Band gaps: values for crystals that contain zirconium

Calculations with vdW-DF2 in SIESTA supplied the band gaps shown below for 8 crystals that contain zirconium. The calculations start from structures relaxed beforehand with PBEsol. The mean atomic mass is not a calculated result but follows directly from the formula.

```
crystal           mean atomic mass (u)  band gap (eV)
Zr3HfSe8 (Cmmm)                     90          0.000
ZrHfTiN3 (P3m1)                     60          0.000
ZrNbSiC (R3m)                       56          0.000
ZrN (rock salt)                     53          0.000
BaSrZr2O6 (Amm2)                    50          3.335
SrCaZr2O6 (Amm2)                    41          3.611
ZrSiGe2O8 (C2/m)                    33          2.080
CaSc2ZrO6 (R32)                     32          3.188
```

Crystals with a higher mean atomic mass tend to have a smaller band gap, although the relation is not strict. Compared with ZrSiGe2O8, BaSrZr2O6 has the higher mean atomic mass (50 u against 33 u) and yet the larger band gap (3.335 eV against 2.080 eV). SrCaZr2O6 and CaSc2ZrO6 also depart from the tendency: SrCaZr2O6 has the higher mean atomic mass (41 u against 32 u), yet its band gap of 3.611 eV is larger than the 3.188 eV of CaSc2ZrO6.